### Computed effective electron mass and minimum direct gap of crystals of four elements

The table lists effective electron mass and minimum direct gap for 6 crystals of four elements, calculated at the vdW-DF-C09 level with SIESTA 5.4.2. All crystal structures are those relaxed with PBE+D3(BJ) before the present runs. The mean atomic mass needs no calculation of the crystal and is derived from the formula alone.

```
crystal	mean atomic mass (u)	electron mass (mₑ)	minimum direct gap (eV)
CaCdH2F2 (Cmmm)	32.08	0.43	3.5
WMoSe2S2 (P3m1)	83.64	0.55	1.5
ZnCdH2F2 (Cmmm)	36.30	0.33	1.4
WMoSe3S (P3m1)	91.46	0.61	1.3
GeSn3Se4S4 (P3m1)	72.74	0.48	0.6
CuBiI2Br2 (P2/m)	114.36	0.52	0.3
```

The minimum direct gaps span 0.3 eV (CuBiI2Br2) to 3.5 eV (CaCdH2F2). As a rule, though not strictly, the minimum direct gap falls as the mean atomic mass rises in this table. WMoSe2S2 and ZnCdH2F2 go against this tendency: WMoSe2S2 has the higher mean atomic mass (83.64 u against 36.30 u), yet its minimum direct gap is larger (1.5 eV against 1.4 eV).